This table holds the longitudinal speed of sound, density and elastic constant C13 of 7 crystals of space group I4/mmm, calculated with MACE-MPA-0 in MACE 0.3.16.

```
crystal	longitudinal speed of sound (km/s)	density (g/cm³)	C13 (GPa)
K5Sr2As3	3.419	2.8	9
SrMnSi2	5.112	4.0	49
SrGe4	3.391	5.4	30
Sc2FeGe2Sn4	3.406	6.5	57
Nb2VCN2	7.636	7.2	186
AlCd2Cu5	4.346	8.2	99
NiRh2	5.951	11.0	193
```

I get the highest density for NiRh2, at 11.0 g/cm³, and the lowest density for K5Sr2As3, at 2.8 g/cm³. On the whole, the density is higher where the elastic constant C13 is higher.

SrMnSi2 and SrGe4 go against this. SrMnSi2 has the higher elastic constant C13 of the two, 49 GPa compared with 30 GPa, but its density, 4.0 g/cm³, is lower than the 5.4 g/cm³ of SrGe4. I split the table: the 3 crystals that contain strontium average 4.1 g/cm³ in density, the remaining ones 8.2 g/cm³.